**A look at band gap and effective hole mass in crystals of space group Cm**

None of the values below were measured. The band gap and effective hole mass of these 9 crystals of space group Cm were calculated with PBE in SIESTA 5.4.2. Before these calculations, the crystal structures had been relaxed with PBEsol. Unlike the other columns, the mean atomic mass needs no calculation, since the formula alone fixes it.

| crystal | mean atomic mass (u) | band gap (eV) | hole mass (mₑ) |
|---|---|---|---|
| Zn3CdO4 | 46.57 | 0.478 | 0.3 |
| Y2AlGaAs4 | 71.78 | 0.503 | 1.3 |
| Y2AlGaP4 | 49.80 | 0.870 | 1.2 |
| Sc2AlGaN4 | 30.33 | 0.970 | 0.4 |
| AlIn3O6 | 46.74 | 1.186 | 1.7 |
| Y2AlGaN4 | 41.32 | 1.392 | 3.0 |
| Al5InAs5P | 54.61 | 1.546 | 0.2 |
| Y2AlGa2N5 | 41.43 | 1.823 | 0.6 |
| Sc5InO9 | 32.24 | 3.350 | 1.2 |

No clear pattern links band gap and effective hole mass among these crystals. Along Y2AlGaN4 3.0 mₑ, Y2AlGaP4 1.2 mₑ, Y2AlGaAs4 1.3 mₑ, with a single element moving down its group, the effective hole mass shifts back and forth rather than in one direction. Y2AlGaN4 tops the list for effective hole mass with 3.0 mₑ, while Al5InAs5P comes last with 0.2 mₑ.

Calculations with PBE generally underestimate band gaps compared with measurement.